Formation energies of crystals of space group Pmm2

Listed here are 9 crystals of space group Pmm2 together with their formation energies. The values come from r2SCAN+D3(BJ) calculations run in GPAW. The mean atomic mass is not a result of the calculations. It follows directly from the formula.

| crystal | mean atomic mass (u) | formation energy (eV/atom) |
|---|---|---|
| ReWMo2S8 | 68.2 | -0.9043 |
| TaW2MoS8 | 75.1 | -1.0890 |
| TiTa2MoS8 | 63.5 | -1.2234 |
| TaMo3S8 | 60.4 | -1.1189 |
| W2Se3S | 106.1 | -0.7207 |
| VW2MoS8 | 64.3 | -1.0408 |
| NbW2MoS8 | 67.8 | -1.0894 |
| ZnBe2CdTeSe3 | 70.0 | -0.6918 |
| TaW3Se8 | 113.7 | -0.6977 |

The highest formation energy in the table belongs to ZnBe2CdTeSe3, at -0.6918 eV/atom, and the lowest to TiTa2MoS8, at -1.2234 eV/atom. On the whole, the formation energy and the mean atomic mass rise together: a higher formation energy mostly goes with a higher mean atomic mass. One exception is ReWMo2S8. Its formation energy of -0.9043 eV/atom is higher than the -1.0890 eV/atom of TaW2MoS8, but its mean atomic mass, 68.2 u, is lower than that of TaW2MoS8, 75.1 u. The same kind of exception appears for ZnBe2CdTeSe3 and W2Se3S. Of the two, ZnBe2CdTeSe3 has the higher formation energy, -0.6918 eV/atom against -0.7207 eV/atom, but its mean atomic mass is lower: 70.0 u against 106.1 u for W2Se3S. The formation energy of ZnBe2CdTeSe3, -0.6918 eV/atom, is close to the -0.6977 eV/atom of TaW3Se8. Their values of the mean atomic mass are well apart, 70.0 u and 113.7 u.